## Calculated band gaps of crystals of two elements

Below are calculated values of the band gaps for 6 crystals of two elements. The method is LDA, and the program is Elk 10.4.9. The crystal structures had been relaxed with PBE+D3(BJ) before these calculations. The mean atomic mass in the table was not calculated. It is taken from the formula.

| crystal | structure | mean atomic mass (u) | band gap (eV) |
|---|---|---|---|
| SbBr3 | R-3 | 90.4 | 2.189 |
| PbI2 | CdI2 type | 153.7 | 2.003 |
| SiC | P6_3/mmc | 20.0 | 0.889 |
| SnI4 | P2/c | 125.3 | 0.157 |
| MoSe2 | CdI2 type | 84.6 | 0.000 |
| BiTe | NiAs type | 168.3 | 0.000 |

The data give no clear trend between the band gap and the mean atomic mass. LDA usually gives band gaps that are smaller than measured.